**Crystals that contain zirconium compared by densities of states near the Fermi level**

Calculations with LDA in CP2K 2026.2 supplied the densities of states near the Fermi level for the 12 crystals that contain zirconium listed here. The geometries were not optimised in these calculations but taken from an earlier relaxation with PBE. The mean atomic mass in the table is not a result of the calculations. It follows directly from the chemical formula.

\begin{tabular}{lrr}
\hline
crystal & mean atomic mass (u) & DOS within 0.2 eV of the Fermi level (states/eV per atom) \\
\hline
Zr2SnC (P6\_3/mmc) & 78 & 0.393 \\
Zr2As3Se (P4mm) & 81 & 0.213 \\
ZrTi2N3 (Immm) & 38 & 0.416 \\
Zr2Al (I4/mcm) & 70 & 1.137 \\
Zr4AlInC2 (P-6m2) & 66 & 0.309 \\
ZrTiSi2 (Pmn2\_1) & 49 & 0.300 \\
ZrTi3N4 (C2/m) & 36 & 0.415 \\
Zr2ZnInNi (Cmmm) & 84 & 0.597 \\
Zr2Si3Ge (C2) & 57 & 0.344 \\
Zr3TiN2 (Amm2) & 58 & 0.532 \\
ZrCoH3 (Cmcm) & 31 & 0.465 \\
Zr4C3N (R-3m) & 52 & 0.165 \\
\hline
\end{tabular}

The mean atomic mass does not appear to follow the density of states near the Fermi level in any recognisable way here. Among these crystals, Zr2Al has the highest density of states near the Fermi level, at 1.137 states/eV per atom, and Zr4C3N the lowest, at 0.165 states/eV per atom.